**Computed volume per atom and lattice parameter c of crystals of space group Ccce**

The table lists the volume per atom and lattice parameter c of 17 crystals of space group Ccce, calculated with PET-OMAD-S in UPET.

```
crystal  volume per atom (Å³)  c (Å)
ZnPb4                    28.1   6.78
PdPb4                    27.1   6.64
AgSn4                    24.8   6.45
AuSn4                    24.8   6.50
In4Au                    24.1   6.39
PdSn4                    23.5   6.40
PtSn4                    23.4   6.40
IrSn4                    22.7   6.30
In4Cu                    22.5   6.16
ZnAl4                    17.5   5.59
Al4Pt                    17.3   5.54
Al4Cu                    16.6   5.55
La2WO6                   15.6   5.87
PtSi4                    15.1   5.56
PdSi4                    15.0   5.49
CuSi4                    14.3   5.33
Y2WO6                    12.6   5.42
```

- Among these crystals, the volume per atom was largest for ZnPb4, with 28.1 Å³, and smallest for Y2WO6, with 12.6 Å³.
- Crystals with a larger lattice parameter c mostly showed a larger volume per atom as well.
- The comparison of La2WO6 with Al4Pt ran counter to this: a lattice parameter c of 5.87 Å against 5.54 Å came with a volume per atom of 15.6 Å³ against 17.3 Å³, so the volume per atom of La2WO6 was smaller.
- Averaged over the 3 crystals that contain silicon, the volume per atom was 14.8 Å³. The remaining crystals averaged 21.5 Å³.